All 7 crystals of the Cu3Au type that contain scandium in the table were calculated in VASP with PBEsol, and the formation energy and Young's modulus given are the resulting values.

\begin{tabular}{lrr}
\hline
crystal & formation energy (eV/atom) & Young's modulus (GPa) \\
\hline
ScIr3 & -0.59 & 332.19 \\
ScPt3 & -1.06 & 282.20 \\
ScPd3 & -0.86 & 187.29 \\
ScGa3 & -0.55 & 112.85 \\
Sc3Zn & -0.11 & 94.67 \\
Sc3In & -0.31 & 91.15 \\
Li3Sc & 0.27 & 16.88 \\
\hline
\end{tabular}

The Young's modulus is highest for ScIr3 and lowest for Li3Sc, at 332.19 GPa and 16.88 GPa respectively. There is a general tendency here: where the formation energy is higher, the Young's modulus is usually lower. One exception is ScIr3 against ScPt3: ScIr3 has the higher formation energy (-0.59 eV/atom against -1.06 eV/atom), yet its Young's modulus is higher, at 332.19 GPa compared with 282.20 GPa.